**Band gap, density and volume per atom, computed for crystals of four elements**

GPAW 26.7.0 calculations with r2SCAN supplied the band gap, density and volume per atom of the 12 crystals of four elements tabulated below. Being fixed by the formula, the mean atomic mass is listed for reference and was not calculated.

```
crystal,structure,band gap (eV),density (g/cm³),mean atomic mass (u),volume per atom (Å³)
CdHg4Te4Se,I-4,0.000,7.3,150.4,34.24
AgSbTeSe,I-4m2,0.000,7.0,109.1,25.85
BaHfGe2Cl,Cc,0.000,6.2,99.3,26.70
Ge4TeSe2S,P4/mmm,0.000,5.6,76.0,22.63
GaIn2As2P,P3m1,0.306,5.2,80.0,25.66
Li2Zn2AsP,P-4m2,1.297,4.3,41.8,16.31
Li2Ga2SiGe,P-4m2,0.148,4.1,42.3,17.23
Mg3HgSe2S2,Cm,1.817,4.1,61.9,25.26
MgCuSeS,P3m1,0.000,3.8,49.7,21.72
Si2GeSnO8,C2,4.167,3.5,31.3,15.03
RbK2SbCl6,Fm-3m,3.637,2.3,49.8,36.63
SrLi4CS,P-6m2,0.541,2.1,22.8,17.82
```

The density and the band gap mostly move in opposite directions in this table. GaIn2As2P runs against this tendency: its density of 5.2 g/cm³ is higher than that of MgCuSeS (3.8 g/cm³), yet its band gap, 0.306 eV, is larger than the 0.000 eV of MgCuSeS. A mean band gap of 0.000 eV holds for the 3 crystals that contain tellurium. For the remaining crystals it is 1.324 eV.